Calculated Young's modulus and elastic constant C44 for crystals that contain phosphorus

This section looks at 12 crystals that contain phosphorus. For each of them, the Young's modulus and elastic constant C44 were calculated with SevenNet-l3i5+D3(BJ), using SevenNet 0.13.0.

| crystal | Young's modulus (GPa) | C44 (GPa) |
|---|---|---|
| AlIn3P4 (P3m1) | 85.59 | 28.13 |
| GaIn4P5 (I-4) | 88.66 | 41.36 |
| GaInP2 (P3m1) | 83.17 | 27.19 |
| PCl3 (P6_3) | 6.76 | 2.92 |
| Al3In2P5 (R3m) | 88.33 | 27.95 |
| GaAlP2 (P3m1) | 105.38 | 32.87 |
| PBr3 (P6_3) | 10.26 | 4.74 |
| Al4In4Sb4As3P (R3m) | 55.16 | 17.79 |
| Al4GaP5 (I-4) | 108.41 | 57.84 |
| Al5AsP4 (R3m) | 103.32 | 33.82 |
| Al4GaAsP4 (I-4) | 103.19 | 54.62 |
| Al5As3P2 (R3m) | 91.21 | 29.62 |

Among these crystals, the elastic constant C44 is highest for Al4GaP5 (57.84 GPa) and lowest for PCl3 (2.92 GPa). Crystals with a higher Young's modulus mostly have a higher elastic constant C44 as well, although this is a tendency and not a strict rule. GaAlP2 and GaIn4P5 go against this tendency. GaAlP2 has the higher Young's modulus of the two (105.38 GPa against 88.66 GPa), but its elastic constant C44 (32.87 GPa) is lower than that of GaIn4P5 (41.36 GPa). If the table is split, the 5 crystals that contain gallium give a mean elastic constant C44 of 42.78 GPa, and the remaining crystals give 20.71 GPa.